Results for crystals of space group F-43m: density, volume per atom and density of states near the Fermi level

For 7 crystals of space group F-43m, the following table gives the density, volume per atom and density of states near the Fermi level as calculated with r2SCAN in GPAW. Unlike the other values, the mean atomic mass follows from the formula and requires no calculation.

```json
[
  {"crystal": "Be5Pd", "density (g/cm³)": 4.669, "mean atomic mass (u)": 25, "volume per atom (Å³)": 9.0, "DOS within 0.2 eV of the Fermi level (states/eV per atom)": 0.142},
  {"crystal": "ZnPt2Sn", "density (g/cm³)": 14.390, "mean atomic mass (u)": 144, "volume per atom (Å³)": 16.6, "DOS within 0.2 eV of the Fermi level (states/eV per atom)": 0.456},
  {"crystal": "Mg2CuGe", "density (g/cm³)": 4.497, "mean atomic mass (u)": 46, "volume per atom (Å³)": 17.1, "DOS within 0.2 eV of the Fermi level (states/eV per atom)": 0.406},
  {"crystal": "Mg2InPd", "density (g/cm³)": 6.135, "mean atomic mass (u)": 67, "volume per atom (Å³)": 18.3, "DOS within 0.2 eV of the Fermi level (states/eV per atom)": 0.235},
  {"crystal": "Mg2AuGe", "density (g/cm³)": 7.103, "mean atomic mass (u)": 80, "volume per atom (Å³)": 18.6, "DOS within 0.2 eV of the Fermi level (states/eV per atom)": 0.490},
  {"crystal": "Mg2AgGe", "density (g/cm³)": 4.992, "mean atomic mass (u)": 57, "volume per atom (Å³)": 19.1, "DOS within 0.2 eV of the Fermi level (states/eV per atom)": 0.451},
  {"crystal": "Ag2AuSn", "density (g/cm³)": 11.517, "mean atomic mass (u)": 133, "volume per atom (Å³)": 19.2, "DOS within 0.2 eV of the Fermi level (states/eV per atom)": 0.227}
]
```

The density ranges from 4.497 g/cm³ for Mg2CuGe to 14.390 g/cm³ for ZnPt2Sn. The density and the mean atomic mass largely go together: a higher density usually comes with a higher mean atomic mass. An exception is Be5Pd: its density of 4.669 g/cm³ is higher than that of Mg2CuGe (4.497 g/cm³), while its mean atomic mass of 25 u is lower than that of Mg2CuGe (46 u). Although the atoms of Mg2CuGe are heavier than those of Be5Pd, Mg2CuGe has the lower density. The volume per atom explains this: 17.1 Å³ for Mg2CuGe against 9.0 Å³ for Be5Pd. The series Mg2CuGe 4.497 g/cm³, Mg2AgGe 4.992 g/cm³, Mg2AuGe 7.103 g/cm³ replaces one element by the next one down its group, and the density increases at every step.